This table holds calculated maximum shift of a host atom and outward shift of the neighbours for 10 point defects in crystals that contain oxygen. The method is MACE-MPA-0+D3(BJ), the program MACE 0.3.16.

| crystal | crystal structure | defect | max. shift of a host atom (Å) | mean outward shift of neighbours (Å) |
|---|---|---|---|---|
| Hf3GeO8 | C2 | O vacancy (site 4 of 4), cell of 23 atoms | 0.93 | −0.321 |
| Rb3CuO2 | P2_1/c | O vacancy (7-fold site), cell of 23 atoms | 0.20 | −0.196 |
| Lu2TaNbO8 | P2 | Ta-on-Lu antisite (site 1 of 2), cell of 24 atoms | 0.20 | −0.133 |
| NbO2 | I4_1/a | O vacancy (site 1 of 2), cell of 23 atoms | 0.12 | −0.045 |
| Sc2AlInO6 | R3 | In-on-Sc antisite (site 1 of 2), cell of 40 atoms | 0.07 | 0.049 |
| NbInO4 | P2/c | In-on-Nb antisite, cell of 24 atoms | 0.24 | 0.130 |
| ZrHf3O8 | P-4m2 | O vacancy (site 1 of 4), cell of 47 atoms | 0.17 | 0.133 |
| BaTiO3 | cubic perovskite | O vacancy, cell of 39 atoms | 0.14 | 0.140 |
| Zr3HfO8 | Pmm2 | Zr vacancy (site 1 of 2), cell of 23 atoms | 0.22 | 0.174 |
| TiSiO4 | Cmmm | O vacancy (next to 2 Si and 1 Ti), cell of 23 atoms | 0.33 | 0.256 |

The outward shift of the neighbours does not follow the maximum shift of a host atom in any clear way here.